We ran PBEsol calculations in VASP 6.6.1 for 20 films with (110) faces, and the table shows the resulting surface energy, electron affinity, mean nearest-neighbour distance and minimum direct gap.

<table>
<tr><th>crystal</th><th>crystal structure</th><th>film</th><th>surface energy (J/m²)</th><th>electron affinity (eV)</th><th>mean nearest-neighbour distance (Å)</th><th>minimum direct gap (eV)</th></tr>
<tr><td>Sb2AsS2(110)</td><td>C2/m</td><td>14.7 Å</td><td>0.6</td><td>4.84</td><td>2.4920</td><td>0.393</td></tr>
<tr><td>SnSe2(110)</td><td>I-42d</td><td>10.2 Å</td><td>0.5</td><td>4.82</td><td>2.4925</td><td>1.090</td></tr>
<tr><td>Hg2TeSe(110)</td><td>Pmc2_1</td><td>11.6 Å</td><td>0.1</td><td>4.73</td><td>2.6607</td><td>0.336</td></tr>
<tr><td>BPC2(110)</td><td>P222_1</td><td>14.3 Å</td><td>2.1</td><td>4.68</td><td>1.6558</td><td>0.403</td></tr>
<tr><td>CdS(110)</td><td>zinc blende</td><td>14.4 Å</td><td>0.4</td><td>4.56</td><td>2.4933</td><td>1.405</td></tr>
<tr><td>GaP(110)</td><td>zinc blende</td><td>9.6 Å</td><td>0.9</td><td>4.46</td><td>2.3344</td><td>1.614</td></tr>
<tr><td>CuInS2(110)</td><td>I-42d</td><td>7.8 Å</td><td>0.5</td><td>4.40</td><td>2.2821</td><td>0.741</td></tr>
<tr><td>BN(110)</td><td>zinc blende</td><td>7.7 Å</td><td>3.2</td><td>4.27</td><td>1.5103</td><td>2.982</td></tr>
<tr><td>ZnSnAs2(110)</td><td>I-42d</td><td>4.1 Å</td><td>0.5</td><td>4.27</td><td>2.4645</td><td>1.218</td></tr>
<tr><td>GaInP2(110)</td><td>I-42d</td><td>8.0 Å</td><td>0.8</td><td>4.07</td><td>2.3825</td><td>1.564</td></tr>
<tr><td>SiO2(110)</td><td>rutile</td><td>11.9 Å</td><td>1.3</td><td>4.07</td><td>1.7325</td><td>3.932</td></tr>
<tr><td>CdTe(110)</td><td>zinc blende</td><td>13.9 Å</td><td>0.3</td><td>4.05</td><td>2.7786</td><td>1.202</td></tr>
<tr><td>ZrSiO4(110)</td><td>I4_1/amd</td><td>4.7 Å</td><td>1.3</td><td>3.85</td><td>1.7306</td><td>4.034</td></tr>
<tr><td>CdSe(110)</td><td>zinc blende</td><td>4.3 Å</td><td>0.3</td><td>3.84</td><td>2.5642</td><td>1.885</td></tr>
<tr><td>LuNbO4(110)</td><td>I4_1/amd</td><td>7.6 Å</td><td>0.8</td><td>3.83</td><td>1.9057</td><td>3.588</td></tr>
<tr><td>MgCdSe2(110)</td><td>I-42d</td><td>4.2 Å</td><td>0.4</td><td>3.66</td><td>2.5219</td><td>2.437</td></tr>
<tr><td>Mg3Zn2O5(110)</td><td>I4/mmm</td><td>6.4 Å</td><td>0.9</td><td>2.99</td><td>2.1007</td><td>2.378</td></tr>
<tr><td>Mg2ZnSnO4(110)</td><td>I4mm</td><td>4.3 Å</td><td>0.5</td><td>2.77</td><td>2.0001</td><td>2.059</td></tr>
<tr><td>ScAlN2(110)</td><td>P4/mmm</td><td>10.7 Å</td><td>1.1</td><td>2.46</td><td>2.0787</td><td>1.209</td></tr>
<tr><td>LiCl(110)</td><td>rock salt</td><td>10.7 Å</td><td>0.4</td><td>1.52</td><td>2.4110</td><td>5.183</td></tr>
</table>

If you sort by mean nearest-neighbour distance, CdTe(110) comes out on top with 2.7786 Å, while BN(110) sits at the bottom with 1.5103 Å. Crystals with a higher surface energy tend to have a smaller mean nearest-neighbour distance, though not in every case. The trend does not hold for GaP(110) and Mg2ZnSnO4(110). GaP(110) has a higher surface energy than Mg2ZnSnO4(110) (0.9 J/m² and 0.5 J/m²). Its mean nearest-neighbour distance of 2.3344 Å is still larger than the 2.0001 Å of Mg2ZnSnO4(110).